## Table of minimum direct gap, ionisation energy and electron affinity for films with (11-20) faces that contain sulfur

This entry collects minimum direct gap, ionisation energy and electron affinity for 7 films with (11-20) faces that contain sulfur. The values come from HSE06@PBE calculations carried out in GPAW. The geometries come from an earlier relaxation with LDA.

```
crystal,crystal structure,film,minimum direct gap (eV),ionisation energy (eV),electron affinity (eV)
Zn4SeS3(11-20),P3m1,3.8 Å,4.2,7.0,2.76
MgCdS2(11-20),P3m1,6.0 Å,3.7,6.9,3.20
MgHgS2(11-20),R3m,8.1 Å,2.7,6.7,3.98
Zn2SeS(11-20),P3m1,5.8 Å,3.6,6.7,3.12
MgSnSeS(11-20),R3m,3.9 Å,3.2,5.7,2.65
Pb2SeS(11-20),R3m,6.3 Å,1.3,4.7,3.87
MgSnTeS(11-20),R3m,18.3 Å,0.8,4.3,3.45
```

Crystals with a larger minimum direct gap generally have a higher ionisation energy as well, though not without exception. The tendency does not hold for MgSnSeS(11-20) and MgHgS2(11-20). Although MgSnSeS(11-20) has a larger minimum direct gap (3.2 eV, against 2.7 eV for MgHgS2(11-20)), its ionisation energy of 5.7 eV is lower than the 6.7 eV of MgHgS2(11-20). The ionisation energy ranges from 4.3 eV for MgSnTeS(11-20) to 7.0 eV for Zn4SeS3(11-20).